This table lists the density, formation energy and volume per atom of 11 crystals that contain iodine, calculated with MACE-MPA-0 in MACE. The mean atomic mass isn't a calculated result. It follows directly from the formula.

```
crystal     structure  density (g/cm³)  formation energy (eV/atom)  mean atomic mass (u)  volume per atom (Å³)
La10Sn6ICl      P-31m             6.51                       −0.99                125.76                 32.08
Ni3Sn2IN          R3m             7.57                        0.04                 79.20                 17.38
AgPbI3           Cmcm             6.15                       −0.55                139.15                 37.55
Ni2PI          Pmn2_1             6.02                       −0.18                 68.81                 18.98
Rb2SnI6        P2_1/c             4.18                       −1.04                116.78                 46.36
KIO4           I4_1/a             3.35                       −0.93                 38.33                 18.97
PrBi2IO4       P4/mmm             7.92                       −2.04                 93.72                 19.66
Cs4HfSnI12       R-3m             4.45                       −1.27                130.65                 48.79
NaAgIBr           R3m             4.76                       −0.96                 84.42                 29.48
Na2IBrO6           Cm             2.59                       −0.93                 34.88                 22.32
KLiSn4I10        I422             4.66                       −0.81                111.87                 39.90
```

The volume per atom ranges from 17.38 Å³ for Ni3Sn2IN up to 48.79 Å³ for Cs4HfSnI12. There is a general tendency here: the mean atomic mass is mostly higher where the volume per atom is larger. Not every pair fits. The volume per atom of Na2IBrO6 is larger than that of Ni3Sn2IN (22.32 Å³ against 17.38 Å³), and still the mean atomic mass of Na2IBrO6 is lower (34.88 u against 79.20 u). A further case is Rb2SnI6 compared with AgPbI3. With 46.36 Å³ against 37.55 Å³, the volume per atom of Rb2SnI6 is larger, yet its mean atomic mass is lower: 116.78 u for Rb2SnI6 and 139.15 u for AgPbI3.